The effective hole mass, band gap, formation energy and effective electron mass of 7 crystals of space group P1 are listed below. They were computed with GPAW, using PBEsol.

```
crystal        hole mass (mₑ)  band gap (eV)  formation energy (eV/atom)  electron mass (mₑ)
Al3InB2N6               0.924           3.15                     −0.9869                 0.4
Rb2ZnCdH4I6O2           0.837           2.68                     −1.1219                 0.3
Zn4Si2GeSnN8            0.639           1.87                     −0.4995                 0.2
Li6Sb2Se3S3             1.111           1.82                     −0.8871                 0.6
Ga4Te3Se2S              0.360           0.99                     −0.4208                 0.2
Na6AsPSe4S4             0.832           0.96                     −0.7757                 0.5
Be2SiGeAs2P2            0.262           0.56                     −0.2558                 0.3
```

As a tendency, the formation energy is lower in crystals whose band gap is larger. This does not hold for every pair. Al3InB2N6 does not fit the pattern when set beside Rb2ZnCdH4I6O2. Its band gap is larger (3.15 eV against 2.68 eV). Its formation energy is higher (−0.9869 eV/atom against −1.1219 eV/atom).

The band gap ranges from 0.56 eV for Be2SiGeAs2P2 to 3.15 eV for Al3InB2N6. The mean band gap is 1.26 eV for the 3 crystals that contain selenium. It is 2.06 eV for the remaining crystals.

Measured band gaps are usually larger than those from PBEsol.